Calculated elastic constant C44, elastic constant C12 and Poisson's ratio of crystals of space group R3m

For 12 crystals of space group R3m, the elastic constant C44, elastic constant C12 and Poisson's ratio were calculated with MACE-MPA-0, using MACE, and the results are collected in the following table. The mean atomic mass given in the table is not a result of the calculations but follows directly from the formula.

```
crystal	C44 (GPa)	C12 (GPa)	Poisson's ratio	mean atomic mass (u)
LaLuBiAs	49	35.14	0.2628	149.45
Fe2Co2Ni	43	109.35	0.3631	57.65
ZnSnAsP	15	47.90	0.3047	72.50
KScPBr	16	24.95	0.2848	48.73
GeTe	14	20.48	0.2922	100.11
Al2CoCu	46	104.35	0.3363	44.11
LaLuBiSb	42	30.76	0.2612	161.16
LaLuBiP	54	37.62	0.2782	138.46
BaTiO3	38	66.80	0.2943	46.64
GaInP2	31	46.79	0.2917	61.62
In7Sb3P4	16	37.35	0.3320	92.35
Mg2PCl	7	40.54	0.3722	28.76
```

In general, the mean atomic mass decreases as the Poisson's ratio increases, although the correspondence is not strict. In7Sb3P4 departs from this trend. Its Poisson's ratio is higher than that of KScPBr (0.3320 against 0.2848), yet its mean atomic mass is higher (92.35 u against 48.73 u). With a Poisson's ratio of 0.2922, GeTe closely matches BaTiO3 (0.2943), but the mean atomic mass of GeTe, 100.11 u, is clearly distinct from the 46.64 u of BaTiO3. The Poisson's ratio ranges from 0.2612 for LaLuBiSb to 0.3722 for Mg2PCl. A regular decrease in the Poisson's ratio is seen when a single element is replaced by heavier members of its group: LaLuBiP 0.2782, LaLuBiAs 0.2628, LaLuBiSb 0.2612.